For 6 crystals of space group P-43m, the table gives the density, band gap and lattice parameter a, as calculated with revPBE+D3(BJ) in Quantum ESPRESSO. The mean atomic mass is not a calculated result. It follows from the formula.

<table>
<tr><th>crystal</th><th>mean atomic mass (u)</th><th>density (g/cm³)</th><th>band gap (eV)</th><th>a (Å)</th></tr>
<tr><td>In4PN3</td><td>66.5</td><td>6.16</td><td>0.0</td><td>5.23</td></tr>
<tr><td>Ga4PN3</td><td>44.0</td><td>5.43</td><td>0.0</td><td>4.76</td></tr>
<tr><td>GaB3P4</td><td>28.3</td><td>3.57</td><td>0.3</td><td>4.72</td></tr>
<tr><td>B4PN3</td><td>14.5</td><td>3.38</td><td>1.8</td><td>3.85</td></tr>
<tr><td>Al4PN3</td><td>22.6</td><td>3.05</td><td>0.0</td><td>4.62</td></tr>
<tr><td>Al3GaP4</td><td>34.3</td><td>2.88</td><td>1.7</td><td>5.41</td></tr>
</table>

The largest lattice parameter a belongs to Al3GaP4, at 5.41 Å. The smallest belongs to B4PN3, at 3.85 Å. Crystals with a larger lattice parameter a mostly have a higher mean atomic mass as well. An exception: the lattice parameter a of Al3GaP4 is larger than that of In4PN3 (5.41 Å against 5.23 Å), but its mean atomic mass is lower (34.3 u against 66.5 u).